For 11 crystals of two elements, the table gives the transverse speed of sound and estimated Vickers hardness as calculated in the chgnet package at the CHGNet 0.3.0 level.

| crystal | structure | transverse speed of sound (km/s) | estimated Vickers hardness (GPa) |
|---|---|---|---|
| GaP | R-3m | 2.035 | 2.49 |
| Ge7Sn | P-43m | 0.877 | 0.60 |
| GaAs | wurtzite | 1.028 | 0.80 |
| Si3N4 | I-43d | 6.008 | 18.60 |
| InN | wurtzite | 2.113 | 4.48 |
| GaN | wurtzite | 3.284 | 9.70 |
| Si3N4 | P6_3/m | 5.442 | 13.97 |
| BP | wurtzite | 3.033 | 4.12 |
| AlAs | wurtzite | 1.828 | 1.81 |
| AlN | wurtzite | 4.673 | 10.56 |
| AlSb | wurtzite | 1.392 | 1.21 |

The estimated Vickers hardness and the transverse speed of sound tend to rise together: a higher estimated Vickers hardness usually comes with a higher transverse speed of sound. The tendency does not hold for InN and BP. Although InN has a higher estimated Vickers hardness (4.48 GPa against 4.12 GPa), its transverse speed of sound of 2.113 km/s is lower than the 3.033 km/s of BP. Down the group, the transverse speed of sound falls without a break: AlN 4.673 km/s, GaN 3.284 km/s, InN 2.113 km/s. Si3N4 (I-43d) has the highest transverse speed of sound in the table, 6.008 km/s, and Ge7Sn has the lowest transverse speed of sound, 0.877 km/s. Averaged over the 5 crystals that contain nitrogen, the transverse speed of sound is 4.304 km/s. For the rest it is 1.699 km/s.